## Calculated maximum atomic spin moment and density of states near the Fermi level for films with (001) faces

For 8 films with (001) faces I have put together the maximum atomic spin moment and density of states near the Fermi level below. None of these numbers are measured. They come from PW91 calculations run in FLEUR MaX-R8.1. Before these calculations, the structures were relaxed with PBE, which is a different method from the one used for the values here.

| crystal | crystal structure | film | max. spin moment of an atom (μB) | DOS within 0.2 eV of the Fermi level (states/eV per atom) |
|---|---|---|---|---|
| FeCoRu(001) | – | 12 Å, Ru at the surface | 2.52 | 1.430 |
| Fe(001) | bcc | 9.9 Å | 2.92 | 1.189 |
| MnP(001) | – | 9 Å, P at the surface | 2.31 | 0.622 |
| Mn3P2Te(001) | – | 9 Å, Te at the surface | 2.43 | 0.626 |
| Fe2Co(001) | Fmmm | 12.1 Å | 2.71 | 0.789 |
| Co(001) | fcc | 7.0 Å | 1.86 | 1.209 |
| LaMn2Se3(001) | – | 9 Å, Mn at the surface | 4.35 | 0.451 |
| Fe2Ni(001) | I4/mmm | 5.5 Å | 2.82 | 1.021 |

In this table the density of states near the Fermi level and the maximum atomic spin moment show no clear relation to each other. With a density of states near the Fermi level of 1.189 states/eV per atom, Fe(001) is very close to Co(001) at 1.209 states/eV per atom. Even so, the maximum atomic spin moment of Fe(001) is 2.92 μB, clearly apart from the 1.86 μB of Co(001). The maximum atomic spin moment ranges from 1.86 μB for Co(001) up to 4.35 μB for LaMn2Se3(001).